## Table of density of states near the Fermi level, minimum optical phonon frequency and c-axis product of resistivity and mean free path for crystals of space group P4/mmm

Each row is one of 7 crystals of space group P4/mmm. The columns give the density of states near the Fermi level, minimum optical phonon frequency and c-axis product of resistivity and mean free path. These are calculated values (r2SCAN, the unnamed code).

```
crystal	DOS within 0.2 eV of the Fermi level (states/eV per atom)	min. optical phonon at Γ (cm⁻¹)	c-axis product of resistivity and mean free path (×10⁻¹⁶ Ω m²)
Ru2WMo	0.98	119.4	5.842
Cu2AgRu	0.52	-40.3	6.457
Pd2SiGe	0.42	-32.5	8.630
TaAl2W	0.54	80.2	9.845
Pt2WMo	0.78	91.7	10.292
InAg2Au	0.27	67.8	10.607
CoNiSi4	0.17	194.5	15.865
```

- Compare the density of states near the Fermi level and c-axis product of resistivity and mean free path columns. Mostly, where the density of states near the Fermi level is higher, the c-axis product of resistivity and mean free path is smaller.
- The trend is not strict. For Pt2WMo the density of states near the Fermi level is 0.78 states/eV per atom, for Cu2AgRu it is 0.52 states/eV per atom. So Pt2WMo has the higher density of states near the Fermi level. But the c-axis product of resistivity and mean free path of Pt2WMo (10.292 ×10⁻¹⁶ Ω m²) is larger than that of Cu2AgRu (6.457 ×10⁻¹⁶ Ω m²).
- The c-axis product of resistivity and mean free path spans from 5.842 ×10⁻¹⁶ Ω m² for Ru2WMo to 15.865 ×10⁻¹⁶ Ω m² for CoNiSi4.

Check the table for negative frequencies. Each one is an imaginary frequency. When you find one, the structure is not stable in this form.